### Calculated values of defect formation energy and density of states near the Fermi level for point defects in crystals that contain titanium

Calculated defect formation energy and density of states near the Fermi level of 15 point defects in crystals that contain titanium are collected in the table. All values were obtained with PBE+D3(BJ) in GPAW.

| crystal | crystal structure | defect | defect formation energy (eV) | DOS within 0.4 eV of the Fermi level (states/eV per atom) |
|---|---|---|---|---|
| TiPtMo2S8 | P3m1 | Mo vacancy (site 2 of 2), cell of 35 atoms | 6.161 | 0.5 |
| HfTi4Se10 | P-3m1 | Ti vacancy (site 1 of 2), cell of 44 atoms | 5.929 | 0.4 |
| Ti3TaSe8 | P-3m1 | Ti vacancy (site 2 of 2), cell of 35 atoms | 5.892 | 0.5 |
| TiSeS | P-3m1 | Ti vacancy (next to 6 Se), cell of 23 atoms | 5.791 | 0.5 |
| TiTeS | P3m1 | Te-on-Ti antisite, cell of 27 atoms | 4.302 | 0.4 |
| TiCl3 | P6_3/mcm | C interstitial, cell of 25 atoms | 3.491 | 0.4 |
| Hf2TiTa2Se10 | P3m1 | Se vacancy (site 4 of 10), cell of 44 atoms | 3.427 | 0.4 |
| TiMoSe3S | P3m1 | Se vacancy (site 5 of 6), cell of 35 atoms | 3.265 | 0.4 |
| TiPtSe4 | P-3m1 | Pt vacancy, cell of 23 atoms | 3.116 | 0.4 |
| TiSnSe2S2 | P3m1 | Sn-on-Ti antisite, cell of 24 atoms | 2.737 | 0.2 |
| ZrTiSe4 | P2/m | Se vacancy (next to 2 Ti and 1 Zr), cell of 23 atoms | 2.202 | 0.3 |
| LiTi3S6 | P-3m1 | Li vacancy, cell of 39 atoms | 2.023 | 0.3 |
| TiPt2Se4S2 | P3m1 | Se-on-Pt antisite (next to 3 S and 3 Se), cell of 36 atoms | 1.698 | 0.3 |
| HfTiSe2S2 | P2/m | Ti-on-Hf antisite, cell of 24 atoms | 0.779 | 0.2 |
| TiMo3Te4S4 | P3m1 | Te-on-S antisite (site 1 of 4), cell of 36 atoms | 0.731 | 0.4 |

Crystals with a higher density of states near the Fermi level tend to have a higher defect formation energy as well. Compared with the Sn-on-Ti antisite in TiSnSe2S2, the Te-on-S antisite in TiMo3Te4S4 has a higher density of states near the Fermi level (0.4 states/eV per atom against 0.2 states/eV per atom) but a lower defect formation energy (0.731 eV against 2.737 eV), contrary to the trend. The Mo vacancy in TiPtMo2S8 has the highest defect formation energy in the table, and the Te-on-S antisite in TiMo3Te4S4 has the lowest defect formation energy. The defects are neutral, and their energies refer to atoms exchanged with the pure elements.